In this example we computed the volume per atom and lattice parameter c of 9 crystals of space group I-42m that contain tellurium. Every calculation used PET-OMat-S and was run in UPET.

```
crystal	volume per atom (Å³)	c (Å)
Au3PTe4	30.46	12.326
Cu3PTe4	26.14	11.767
Cu2HgGeTe4	29.56	12.127
Ga2TlCuTe4	34.04	12.907
CdCu2GeTe4	29.50	12.133
Ag3PTe4	31.31	12.230
Cu2HgSiTe4	28.75	11.918
CdCu2PbTe4	31.88	12.683
MnCu2SnTe4	29.71	12.392
```

- Next we compared the volume per atom with the lattice parameter c. Crystals with a larger volume per atom mostly had a larger lattice parameter c as well, though not in every case.
- The trend did not hold for every pair. Ag3PTe4 had the larger volume per atom (31.31 Å³ against 29.71 Å³), yet its lattice parameter c (12.230 Å) was smaller than that of MnCu2SnTe4 (12.392 Å).
- The largest volume per atom in the table belonged to Ga2TlCuTe4, with 34.04 Å³, and the smallest to Cu3PTe4, with 26.14 Å³.
- We then looked at a series in which one element moved down its group while the rest stayed the same: Cu3PTe4 26.14 Å³, Ag3PTe4 31.31 Å³, Au3PTe4 30.46 Å³. Here the volume per atom went up at some steps and down at others.